**Distance to the site's neighbours, change in volume per atom and gap between filled and empty levels of point defects in crystals that contain oxygen**

Below are calculated values of the distance to the site's neighbours, change in volume per atom and gap between filled and empty levels for 10 point defects in crystals that contain oxygen. The method throughout was r2SCAN, run in the unnamed code.

| crystal | crystal structure | defect | mean distance to neighbours (Å) | change in volume (%) | gap between filled and empty levels (eV) |
|---|---|---|---|---|---|
| Ca3SiO | Imma | P-doped, cell of 40 atoms | 3.341 | −0.6 | 0.000 |
| Y2O3 | Ia-3 | Si-doped, cell of 40 atoms | 2.512 | 2.3 | 1.741 |
| SnO2 | P4_2/mnm | As-doped, cell of 24 atoms | 2.443 | 7.0 | 0.323 |
| Sr2HfSnO6 | C2/m | 16.7% F | 2.307 | 9.1 | 0.000 |
| LiNbO3 | R3c | B-doped, cell of 40 atoms | 2.158 | −1.5 | 0.000 |
| Nb2O5 | C2/c | Pt-doped, cell of 28 atoms | 1.983 | −0.9 | 0.658 |
| SnSiO4 | Cmmm | 12.5% Ga | 1.982 | 1.7 | 0.000 |
| Li6BrClO2 | P4/mmm | Ni-doped, cell of 30 atoms | 1.962 | 0.5 | 1.052 |
| Si3GeO8 | C2/m | 6.25% F | 1.929 | 3.6 | 0.000 |
| Si2N2O | Cmc2_1 | 12.5% Ru | 1.913 | 3.6 | 1.386 |

For change in volume per atom, the extremes are Sr2HfSnO6 with 16.7% F at 9.1 % and B-doped LiNbO3 at −1.5 %, the former being the largest and the latter the smallest in the set. No obvious pattern links the change in volume per atom of these crystals to their distance to the site's neighbours. The 3 crystals that contain tin have a mean change in volume per atom of 5.9 %, against 1.0 % for the others.